Effective hole mass and effective electron mass for crystals of three elements

VASP 6.6.1 calculations with r2SCAN give the effective hole mass and effective electron mass listed here for 19 crystals of three elements. Atomic positions and cells were first relaxed with LDA.

| crystal | structure | hole mass (mₑ) | electron mass (mₑ) |
|---|---|---|---|
| In3As2P | Imm2 | 0.103 | 0.04 |
| In2AsP | P3m1 | 0.156 | 0.06 |
| GaIn2P3 | Cc | 0.206 | 0.11 |
| Ga2AsP | P3m1 | 0.235 | 0.19 |
| Si4GeC5 | R3m | 0.505 | 0.30 |
| HfGe5N8 | I-4 | 1.095 | 0.25 |
| Si2GeN4 | P2_1/m | 1.127 | 0.41 |
| Si3GeO8 | C2/m | 1.244 | 0.48 |
| Sc2SeO2 | I-4m2 | 1.348 | 0.27 |
| ZrGeO4 | Pmmn | 1.390 | 0.31 |
| Ge2N2O | Cmc2_1 | 1.488 | 0.32 |
| GaInO3 | P6_3/mmc | 1.605 | 0.23 |
| ScTaO4 | I-4m2 | 1.732 | 0.51 |
| WAs2O7 | P2_1/c | 1.918 | 1.16 |
| MgGeO3 | R-3 | 1.991 | 0.36 |
| Al3InO6 | R3 | 2.004 | 0.40 |
| AlIn3O6 | R3 | 2.235 | 0.25 |
| AlPO4 | C222_1 | 2.323 | 0.54 |
| Si2N2O | Cmc2_1 | 2.507 | 0.46 |

- The effective hole mass and the effective electron mass tend to rise together: a larger effective hole mass mostly comes with a larger effective electron mass.
- The trend fails for AlIn3O6 against Si3GeO8. Effective hole mass: 2.235 mₑ and 1.244 mₑ. Effective electron mass: 0.25 mₑ and 0.48 mₑ. So AlIn3O6 has the larger effective hole mass, yet its effective electron mass is smaller.
- The 12 crystals that contain oxygen have a mean effective electron mass of 0.44 mₑ, the others one of 0.19 mₑ.
- WAs2O7 has the largest effective electron mass in the table, 1.16 mₑ, and In3As2P the smallest, 0.04 mₑ.